### Computed bulk modulus, elastic constant C11 and Young's modulus of crystals of space group P4/mmm that contain oxygen

The table lists 13 crystals of space group P4/mmm that contain oxygen with their bulk modulus, elastic constant C11 and Young's modulus. All values were calculated with PET-OMat-S in UPET 0.3.1.

\begin{tabular}{lrrr}
\hline
crystal & bulk modulus (GPa) & C11 (GPa) & Young's modulus (GPa) \\
\hline
CaYFe2O5 & 121.89 & 218.53 & 124.3 \\
Sr2MnFeO6 & 123.69 & 234.28 & 209.0 \\
Sr2ZnOsO6 & 115.71 & 159.07 & 133.3 \\
Ca2TaVO6 & 164.46 & 260.97 & 199.6 \\
Ba2TaFeO6 & 142.44 & 291.15 & 226.3 \\
Re2MoO9 & 222.81 & 577.56 & 314.5 \\
Sr2TaVO6 & 153.21 & 259.79 & 198.9 \\
LaTiSO2 & 134.89 & 265.83 & 123.2 \\
CdCoO2 & 142.90 & 213.12 & 134.7 \\
Ba2HfMnO6 & 137.44 & 253.67 & 226.8 \\
LaCrSO2 & 128.97 & 265.73 & 174.2 \\
BaCaMn2O6 & 119.11 & 237.69 & 170.7 \\
KScTi2O6 & 173.89 & 269.86 & 177.3 \\
\hline
\end{tabular}

Crystals with a higher elastic constant C11 mostly have a higher bulk modulus as well. This is a tendency, and exceptions occur. Against the trend, the bulk modulus of LaCrSO2 is lower than that of CdCoO2, at 128.97 GPa against 142.90 GPa. This holds although the elastic constant C11 of LaCrSO2 is higher, at 265.73 GPa against 213.12 GPa. The comparison of Ba2TaFeO6 with Ca2TaVO6 gives another counterexample. For elastic constant C11, the values are 291.15 GPa for Ba2TaFeO6 and 260.97 GPa for Ca2TaVO6, so the elastic constant C11 of Ba2TaFeO6 is higher. For bulk modulus, the values are 142.44 GPa for Ba2TaFeO6 and 164.46 GPa for Ca2TaVO6, so the bulk modulus of Ba2TaFeO6 is lower. The largest value of the elastic constant C11 is 577.56 GPa, for Re2MoO9. The smallest is 159.07 GPa, for Sr2ZnOsO6.